For 11 point defects in crystals that contain cadmium, the maximum gap near the Fermi level and distance to the site's neighbours were calculated with the unnamed code at the r2SCAN+D4 level and are given in the table.

```
crystal,crystal structure,defect,max. gap near the Fermi level (eV),mean distance to neighbours (Å)
Zn5CdTe3Se3,P3m1,"Br-doped, cell of 36 atoms",0.4,2.74
Cd2TeSe,R3m,"Sb-doped, −1.2% biaxial strain in the (0001) plane, cell of 28 atoms",0.5,2.74
CdCuAgSiTe4,I-4,"Au-doped, cell of 40 atoms",0.6,2.74
CdHgS2,R3m,"Ga-doped, cell of 28 atoms",0.6,2.31
MgZnCd2S4,Pm,25% Cl,1.0,2.68
Zn3Cd2Se4S,R3m,"In-doped, cell of 40 atoms",1.1,2.60
Zn3CdTe4,Pm,16.7% Al,1.3,2.69
CdP2,Pna2_1,"Al-doped, cell of 24 atoms",1.4,2.41
ZnCdSi2P4,I-4,"Ga-doped, cell of 40 atoms",1.7,2.39
CdHClO,P6_3mc,"P-doped, cell of 32 atoms",1.8,1.39
CdCN2,R-3m,12.5% Ga,2.1,2.15
```

A larger distance to the site's neighbours usually goes together with a smaller maximum gap near the Fermi level in this table. This does not hold for Zn3CdTe4 with 16.7% Al and Ga-doped CdHgS2: Zn3CdTe4 with 16.7% Al has the larger distance to the site's neighbours of the two, 2.69 Å compared with 2.31 Å, while its maximum gap near the Fermi level of 1.3 eV is larger than the 0.6 eV of Ga-doped CdHgS2.